Each of the 8 indium vacancies below is given with its outward shift of the neighbours and maximum shift of a host atom. These were calculated with r2SCAN+D3(BJ)-ATM in the unnamed code.

```
crystal     crystal structure                                      defect  mean outward shift of neighbours (Å)  max. shift of a host atom (Å)
InN                  wurtzite                In vacancy, cell of 35 atoms                                 0.213                           0.28
Sc2AlInO6                  R3                In vacancy, cell of 39 atoms                                 0.145                           0.32
In5AgSe4S4              P-42m  In vacancy (next to 4 S), cell of 27 atoms                                 0.030                           0.14
GaIn5Sb2P4               C222  In vacancy (site 3 of 3), cell of 23 atoms                                −0.183                           0.23
In2CuAgS4               P-4m2                In vacancy, cell of 31 atoms                                −0.203                           0.32
GaInAs2                   R3m                In vacancy, cell of 27 atoms                                −0.321                           0.45
GaIn3Sb4                I-42m  In vacancy (site 2 of 2), cell of 39 atoms                                −0.409                           0.41
InAgGeSe4                 I-4                In vacancy, cell of 34 atoms                                −0.656                           1.08
```

Crystals with a larger outward shift of the neighbours mostly have a smaller maximum shift of a host atom. One exception is the In vacancy in InN against the In vacancy in In5AgSe4S4. The In vacancy in InN has the larger outward shift of the neighbours (0.213 Å against 0.030 Å), but its maximum shift of a host atom is larger: 0.28 Å against 0.14 Å. The In vacancy in Sc2AlInO6 and the In vacancy in GaIn5Sb2P4 likewise do not follow the tendency. With 0.145 Å, the outward shift of the neighbours of the In vacancy in Sc2AlInO6 is larger than the −0.183 Å of the In vacancy in GaIn5Sb2P4. Its maximum shift of a host atom of 0.32 Å is nonetheless larger than 0.23 Å.